### Computed lattice parameter a and density of states near the Fermi level for crystals with the fluorite structure

The table lists the calculated lattice parameter a and density of states near the Fermi level of 10 crystals with the fluorite structure, obtained at the rev-vdW-DF2 level with CP2K.

\begin{tabular}{lrr}
\hline
crystal & a (Å) & DOS within 0.2 eV of the Fermi level (states/eV per atom) \\
\hline
ScI2 & 7.341 & 1.948 \\
ScBr2 & 6.753 & 1.992 \\
ScCl2 & 6.329 & 1.872 \\
PtGe2 & 6.114 & 0.435 \\
CoMo2 & 5.706 & 1.323 \\
LaH2 & 5.642 & 0.292 \\
CoSi2 & 5.353 & 0.352 \\
ZrH2 & 4.782 & 0.462 \\
ScH2 & 4.755 & 0.243 \\
TiH2 & 4.400 & 0.584 \\
\hline
\end{tabular}

Where the lattice parameter a was larger, the density of states near the Fermi level was usually higher too. One exception was LaH2 compared with TiH2. Its lattice parameter a was larger, at 5.642 Å versus 4.400 Å, but its density of states near the Fermi level, at 0.292 states/eV per atom, was lower than the 0.584 states/eV per atom of TiH2. Averaged over the 4 crystals that contain hydrogen, the lattice parameter a came to 4.895 Å. For the others it was 6.266 Å. The series ScCl2 6.329 Å, ScBr2 6.753 Å, ScI2 7.341 Å replaced one element by the next one down its group, and the lattice parameter a rose with each step.